Results for the minimum direct gap and effective hole mass of crystals that contain germanium

Calculations with optB88-vdW in VASP 6.6.1 gave the minimum direct gap and effective hole mass for 6 crystals that contain germanium, which are tabulated below. The calculations were carried out on structures relaxed with rev-vdW-DF2. Unlike the other columns, the mean atomic mass was derived from the formula rather than calculated.

```
crystal            minimum direct gap (eV)  mean atomic mass (u)  hole mass (mₑ)
GePbI2Br2 (R-3m)                      1.41                   116             1.3
GePbI2Cl2 (R-3m)                      1.36                   101             1.6
GeSnPb2S4 (Pm)                        1.08                    92             0.6
Ge8Se7S (Cm)                          0.97                    73             0.4
GeBi3SbS7 (P3m1)                      0.58                    87             0.4
GeBi3SbTe7 (P3m1)                     0.34                   143             0.1
```

Across the table, the minimum direct gap and the effective hole mass mostly increased together. The tendency did not hold for GePbI2Br2 compared with GePbI2Cl2: with a larger minimum direct gap (1.41 eV against 1.36 eV), GePbI2Br2 had a smaller effective hole mass, 1.3 mₑ against 1.6 mₑ.